# Calculated minimum direct gap, effective hole mass and volume per atom for crystals of four elements

Each row of the table is one of 8 crystals of four elements, and the columns give the minimum direct gap, effective hole mass and volume per atom. These numbers were not measured but calculated, with rev-vdW-DF2 in VASP.

\begin{tabular}{lrrrr}
\hline
crystal & structure & minimum direct gap (eV) & hole mass (mₑ) & volume per atom (Å³) \\
\hline
Y2GeSb2Te7 & P3m1 & 0.59 & 0.36 & 32.01 \\
BePb4Se4S & I4mm & 0.75 & 0.39 & 26.78 \\
KInBrCl & Amm2 & 2.13 & 0.40 & 31.30 \\
TaReMo2S8 & Pmm2 & 1.40 & 0.78 & 17.83 \\
WMoSe3S & Pm & 1.17 & 0.93 & 19.91 \\
WMoTe2S2 & P3m1 & 1.26 & 0.94 & 21.18 \\
YGa2BN4 & P3m1 & 1.65 & 1.57 & 10.89 \\
MgHf2GeO6 & R3 & 2.99 & 5.19 & 12.31 \\
\hline
\end{tabular}

Among these crystals, the volume per atom is largest for Y2GeSb2Te7, where it reaches 32.01 Å³. It is smallest for YGa2BN4, at 10.89 Å³. In this table, a larger effective hole mass mostly comes with a smaller volume per atom. We should read this as a tendency, since not every pair of crystals follows it. One exception is given by WMoTe2S2 and TaReMo2S8, with values of effective hole mass of 0.94 mₑ and 0.78 mₑ and values of volume per atom of 21.18 Å³ and 17.83 Å³. Here the crystal with the larger effective hole mass, WMoTe2S2, has the larger volume per atom.